This table holds the formation energy, density and lattice parameter a for 8 crystals with the antifluorite structure. None of it is measured: the numbers were computed with PET-OMat-S, using UPET. The mean atomic mass is not a calculated result. It follows directly from the formula.

| crystal | mean atomic mass (u) | formation energy (eV/atom) | density (g/cm³) | a (Å) |
|---|---|---|---|---|
| Ag2Ru | 105.6 | 1.0577 | 8.7 | 6.23 |
| Ni2Ru | 72.8 | 0.7715 | 8.3 | 5.59 |
| Ca2Pb | 95.8 | −0.5190 | 4.3 | 7.64 |
| Sn2C | 83.1 | 1.3032 | 6.5 | 6.35 |
| Na2Te | 57.9 | −0.9463 | 2.9 | 7.34 |
| Ta2Ni | 140.2 | 0.3434 | 13.3 | 5.94 |
| Ba2Si | 100.9 | −0.2749 | 3.9 | 8.04 |
| Cu2Se | 68.7 | 0.0182 | 6.9 | 5.83 |

If you sort by density, you will see the lattice parameter a fall as the density rises for most of the crystals, though not for every one. An exception to watch for is Ag2Ru. Its density of 8.7 g/cm³ is above the 6.9 g/cm³ of Cu2Se, and still its lattice parameter a (6.23 Å) is larger than that of Cu2Se (5.83 Å). The lattice parameter a ranges from 5.59 Å for Ni2Ru up to 8.04 Å for Ba2Si.